The table lists the distance to the site's neighbours and change in volume per atom of 11 point defects in crystals that contain tin. All values were calculated with PET-OMat-S in UPET 0.3.1.

| crystal | crystal structure | defect | mean distance to neighbours (Å) | change in volume (%) |
|---|---|---|---|---|
| SnC | I-4m2 | In-doped, −1.5% biaxial strain in the (001) plane, cell of 32 atoms | 2.227 | 0.4 |
| Ba2TaSnO6 | P4/mmm | 16.7% H | 2.137 | 3.0 |
| CaSnO3 | R-3 | S-doped, cell of 40 atoms | 2.533 | 2.8 |
| Mg2SiSnO6 | R3 | In-doped, cell of 40 atoms | 2.161 | 5.3 |
| Zn2GeSnO6 | R3 | In-doped, cell of 40 atoms | 2.148 | 2.9 |
| Cs2SnSe3 | C2/m | 8.33% Sr | 3.459 | -2.5 |
| SnSb | rock salt | Ga-doped, cell of 32 atoms | 3.034 | -0.8 |
| Si3Ge3Sn2 | Cm | 16.7% As | 2.624 | 2.1 |
| Ba2TiSnO6 | Fm-3m | In-doped, cell of 40 atoms | 2.181 | 0.8 |
| SiSn | R-3m | 25% Al | 2.616 | -5.7 |
| Sn2SeS3 | Ima2 | P-doped, cell of 24 atoms | 2.606 | -0.4 |

Of all crystals listed, In-doped Mg2SiSnO6 has the largest change in volume per atom (5.3 %). SiSn with 25% Al has the smallest change in volume per atom (-5.7 %). In this table, the distance to the site's neighbours mostly falls as the change in volume per atom rises. A few crystals may depart from this. An example against the trend is S-doped CaSnO3. Its change in volume per atom of 2.8 % exceeds the 0.8 % of In-doped Ba2TiSnO6. Its distance to the site's neighbours of 2.533 Å is nonetheless larger than that of In-doped Ba2TiSnO6, which is 2.181 Å.